### Table of work function and density of states near the Fermi level for films that contain aluminium

For 12 films that contain aluminium, the work function and density of states near the Fermi level given below were calculated with r2SCAN using GPAW. The geometries used here come from an earlier relaxation with PBEsol.

```
crystal         crystal structure                     film  work function (eV)  DOS within 0.2 eV of the Fermi level (states/eV per atom)
AlGa2Pt2(0001)                  –  10 Å, Al at the surface                 4.2                                                      0.186
Al3Cu2Ir(100)                Cmmm                    8.4 Å                 4.7                                                      0.254
AlAg(0001)                      –  10 Å, Al at the surface                 4.2                                                      0.318
Al2NiCu(110)               P4/mmm                    8.2 Å                 4.8                                                      0.351
AlPt(110)                   P2_13                    6.9 Å                 4.6                                                      0.428
AlCu(110)                  P4/mmm                    7.9 Å                 4.6                                                      0.431
ZnAl4Pd(11-20)               R-3m                    4.2 Å                 4.5                                                      0.450
Ta2AlGa(110)                 Pmmm                   11.6 Å                 4.7                                                      0.475
Al3In2(110)                     –   7 Å, In at the surface                 4.0                                                      0.480
AlCo(110)                       –   8 Å, Al at the surface                 4.9                                                      0.594
Ba3Al2Si2(010)               Immm                   12.5 Å                 3.1                                                      0.601
AlRu(110)               CsCl type                    4.2 Å                 4.7                                                      1.333
```

In these crystals, the work function and the density of states near the Fermi level do not appear to be related in any clear way. Among the crystals listed, AlCo(110) has the largest work function, at 4.9 eV, and Ba3Al2Si2(010) the smallest work function, at 3.1 eV.